### Crystals of two elements: volume per atom and bulk modulus

The table lists the volume per atom and bulk modulus of 16 crystals of two elements, calculated with PET-OMat-S in UPET 0.3.1.

```
crystal	structure	volume per atom (Å³)	bulk modulus (GPa)
CrSi2	I4/mmm	11.965	196.39
PtSi4	P4/nbm	15.377	126.92
V3Mn	Cmmm	12.660	191.56
BiO2	I4_1/amd	18.154	109.61
TiNi	CsCl type	13.560	154.21
MnAl2	fluorite	17.233	87.41
Li3Au5	P3m1	17.057	65.10
FeRu	P4/mmm	12.223	118.16
NbC	rock salt	11.425	283.58
Ni3Pd	I4/mmm	12.003	187.52
Mg2Pt	P6_222	19.150	77.46
Mn2P	I4/mcm	11.024	123.80
MnCo	P4/mmm	10.669	156.52
MnPd3	Cu3Au type	15.059	138.95
TiAl	P4/mmm	16.231	110.26
Ag5Bi	R32	20.034	69.05
```

Crystals with a larger volume per atom mostly have a lower bulk modulus. V3Mn and Mn2P break the pattern. The volume per atom is 12.660 Å³ for V3Mn and 11.024 Å³ for Mn2P, yet the bulk modulus of V3Mn, 191.56 GPa, is higher than the 123.80 GPa of Mn2P. NbC has the highest bulk modulus in the table, 283.58 GPa, and Li3Au5 has the lowest, 65.10 GPa.